Surface energy relative to the bulk and H2 and band gap for a set of films that contain silicon

Using the unnamed code with r2SCAN, surface energy relative to the bulk and H2 and band gap were computed for 9 films that contain silicon, and these values make up the table below.

```
crystal          crystal structure              film  surface energy against bulk and H2 (J/m²)  band gap (eV)
Si2Ge3Sn(11-20)               P3m1   4.1 Å, H-capped                                      0.218           2.30
Si2Sn(100)                    Imma   4.0 Å, H-capped                                      0.183           1.60
Si3Sn(010)                    Fmm2   4.8 Å, H-capped                                      0.319           1.30
SiSn(010)                       Cm   8.4 Å, H-capped                                      0.211           1.20
SiGe3Sn2(11-20)               P3m1   8.4 Å, H-capped                                      0.273           1.19
SiC(10-10)                  P6_3mc   5.4 Å, H-capped                                     −0.013           3.57
Si5C(100)                    I-4m2   5.4 Å, H-capped                                     −0.271           0.51
SiGe(11-20)               wurtzite  11.9 Å, H-capped                                      0.247           1.44
SiGe2Sn(100)                Pmn2_1   6.2 Å, H-capped                                      0.288           1.64
```

Reading down the column, Si3Sn(010) has the highest surface energy relative to the bulk and H2, 0.319 J/m², and Si5C(100) the lowest, −0.271 J/m². Comparing surface energy relative to the bulk and H2 with band gap row by row, no consistent pattern appears. Splitting the table helps. For the 6 crystals that contain tin, the mean surface energy relative to the bulk and H2 is 0.249 J/m², and for the remaining ones it is −0.012 J/m².